### Shear modulus and lattice parameter c in a set of crystals of space group I4_1md that contain oxygen

The shear modulus and lattice parameter c shown below were not measured but calculated, with PET-OMAD-S in UPET 0.3.1, for 7 crystals of space group I4_1md that contain oxygen.

```
crystal  shear modulus (GPa)  c (Å)
SiGeO4                 158.7  5.567
RuSiO4                 137.8  5.807
SnSiO4                  97.1  5.910
GeSnO4                  92.7  6.100
HfGeO4                  97.2  6.146
WGeO4                   91.2  6.169
HfSnO4                  73.9  6.431
```

If we sort the table by shear modulus, SiGeO4 comes out on top with 158.7 GPa, and HfSnO4 sits at the bottom with 73.9 GPa. As a rule of thumb for this table, a higher shear modulus mostly comes with a smaller lattice parameter c, even if not every pair of crystals follows it. We should not expect the rule to hold for every pair. For HfGeO4 and SnSiO4, the shear modulus values are 97.2 GPa and 97.1 GPa, so HfGeO4 has the higher one, but the lattice parameter c values are 6.146 Å and 5.910 Å, and the lattice parameter c of HfGeO4 is larger. Among the crystals listed, 3 contain silicon. Their shear modulus averages 131.2 GPa, compared with 88.8 GPa for the others.